## Density of states near the Fermi level, band gap, surface energy and work function of films that contain zinc

Listed are 8 films that contain zinc with their density of states near the Fermi level, band gap, surface energy and work function, as calculated with PBE in Quantum ESPRESSO.

```
crystal,crystal structure,film,DOS within 0.2 eV of the Fermi level (states/eV per atom),band gap (eV),surface energy (J/m²),work function (eV)
ZnCd(11-20),WC type,5.8 Å,0.45,0.0,0.4,3.752
ZnIn2(101),I4/mcm,8.6 Å,0.47,0.0,0.4,3.934
CaZnCd(010),Ima2,4.0 Å,0.60,0.0,0.7,2.729
ScZn2(001),I4_1/amd,11.8 Å,0.77,0.0,0.9,3.478
ZnPd(101),P4/mmm,4.4 Å,0.32,0.0,1.1,4.546
ZnPt3(111),Cu3Au type,6.8 Å,1.00,0.0,1.4,5.196
Ti2Zn(110),I4/mmm,10.6 Å,1.35,0.0,1.9,4.230
Nb3ZnNi(110),I4mm,7.0 Å,1.04,0.0,1.9,4.499
```

A higher surface energy generally goes with a higher density of states near the Fermi level in this set. The trend does not hold for ZnPd(101) and ZnIn2(101). With 1.1 J/m² against 0.4 J/m², the surface energy of ZnPd(101) is higher, while its density of states near the Fermi level, 0.32 states/eV per atom against 0.47 states/eV per atom, is lower.